## Calculated density and lattice parameter a for crystals with the fluorite structure

This brief collects calculated values of density and lattice parameter a for 16 crystals with the fluorite structure. All calculations were done with PBE in VASP. The densities here are likely slightly too low, since PBE usually gives volumes slightly larger than measured.

```
crystal  density (g/cm³)  a (Å)
CsCu2               3.33  8.031
NbTe2               7.16  6.861
MgB2                2.06  5.292
IrF2                9.34  5.472
NbCu2               7.04  5.907
CuOs2              16.17  5.671
CaSn2               4.74  7.301
TiO2                4.70  4.833
RhO2                7.57  4.911
KI2                 3.40  8.306
SnO2                7.34  5.149
WSe2                9.49  6.207
AlIn2               5.35  6.831
CdSn2               6.64  7.046
CaF2                3.09  5.514
SnSe2               5.62  6.890
```

The density is highest for CuOs2 and lowest for MgB2, with values of 16.17 g/cm³ and 2.06 g/cm³. In this table, the lattice parameter a and the density show no clear relation to each other. Taking only the 3 crystals that contain copper, the density averages 8.85 g/cm³. The remaining crystals average 5.88 g/cm³.